### Longitudinal speed of sound and transverse speed of sound across crystals that contain tellurium

This page collects the calculated longitudinal speed of sound and transverse speed of sound of 19 crystals that contain tellurium, obtained with PBEsol in the unnamed plane-wave code.

\begin{tabular}{lrrr}
\hline
crystal & structure & longitudinal speed of sound (km/s) & transverse speed of sound (km/s) \\
\hline
AlGaCuAgTe4 & I-4 & 3.768 & 1.91 \\
LiPTeO6 & Imma & 8.426 & 5.15 \\
Ga2CuAgTe2SeS & P1 & 3.952 & 1.99 \\
Th2AsPTe2 & P-4m2 & 3.974 & 2.13 \\
Li2YSbTe4 & P2/m & 3.393 & 1.96 \\
ReTeS & F-43m & 3.963 & 2.26 \\
Zn4CdTeSe4 & R3m & 3.978 & 2.03 \\
AgInTe2 & R3m & 3.080 & 1.33 \\
Nb3Te4 & P6\_3/m & 4.145 & 2.43 \\
Zn2CdTe2Se & Cm & 3.694 & 1.91 \\
CdCuAgGeTe4 & I-4 & 3.469 & 1.69 \\
Sc5GeTe4 & I4/m & 4.601 & 2.57 \\
AlGa2Cd3Bi3Te3 & Cm & 3.203 & 1.68 \\
Sn4TeSeS6 & R3m & 3.766 & 2.17 \\
Mg2ZnCdTe4 & Pm & 3.500 & 1.70 \\
Ge2TeSe & Pm & 3.763 & 2.24 \\
Tl2TeS4 & I4/m & 2.251 & 1.29 \\
In3Ag3Te5Se & Cm & 3.497 & 1.72 \\
Ga2CuAgTeSe3 & P1 & 3.991 & 2.00 \\
\hline
\end{tabular}

A higher transverse speed of sound tends to go with a higher longitudinal speed of sound. Not all crystals follow this. Ge2TeSe has a higher transverse speed of sound than Ga2CuAgTeSe3 (2.24 km/s against 2.00 km/s) but a lower longitudinal speed of sound (3.763 km/s against 3.991 km/s). A further exception: with 1.96 km/s against 1.70 km/s, Li2YSbTe4 has a higher transverse speed of sound than Mg2ZnCdTe4, yet a lower longitudinal speed of sound (3.393 km/s against 3.500 km/s). The highest transverse speed of sound belongs to LiPTeO6 at 5.15 km/s, the lowest transverse speed of sound to Tl2TeS4 at 1.29 km/s.